**Computed band gap, density and mean nearest-neighbour distance for a set of crystals of space group I-42m**

This section reports the band gap, density and mean nearest-neighbour distance of 12 crystals of space group I-42m. The values were calculated with CP2K, using PBE. Mean atomic masses were derived from the formulas and are not outputs of the calculations.

| crystal | band gap (eV) | density (g/cm³) | mean atomic mass (u) | mean nearest-neighbour distance (Å) |
|---|---|---|---|---|
| In4SbAsP2 | 0.00 | 4.993 | 90 | 2.65 |
| ZrHf3S8 | 1.10 | 5.900 | 74 | 2.51 |
| GaInCu2Se4 | 0.00 | 5.374 | 78 | 2.48 |
| Ga4As3P | 0.40 | 4.799 | 67 | 2.44 |
| MnCu2SnS4 | 0.00 | 4.259 | 54 | 2.36 |
| Li2TiCu2S4 | 1.42 | 3.169 | 35 | 2.33 |
| SrZr2PbO6 | 3.32 | 6.566 | 57 | 2.23 |
| InAgSn2O6 | 0.00 | 7.023 | 56 | 2.16 |
| NaLaTi2O6 | 1.99 | 4.984 | 35 | 2.08 |
| Cs3NbO8 | 2.81 | 4.184 | 52 | 1.94 |
| Rb3NbO8 | 2.79 | 3.668 | 40 | 1.90 |
| K3NbO8 | 2.78 | 2.910 | 28 | 1.87 |

A steady increase of the band gap is observed on going down the group in K3NbO8 2.78 eV, Rb3NbO8 2.79 eV, Cs3NbO8 2.81 eV. In general, the mean nearest-neighbour distance is smaller where the band gap is larger. A counterexample is ZrHf3S8, whose band gap (1.10 eV) is larger than that of InAgSn2O6 (0.00 eV) but whose mean nearest-neighbour distance (2.51 Å) is larger than the value for InAgSn2O6 (2.16 Å). For the subset of 3 crystals that contain niobium, the average band gap amounts to 2.79 eV, whereas the other crystals average 0.91 eV.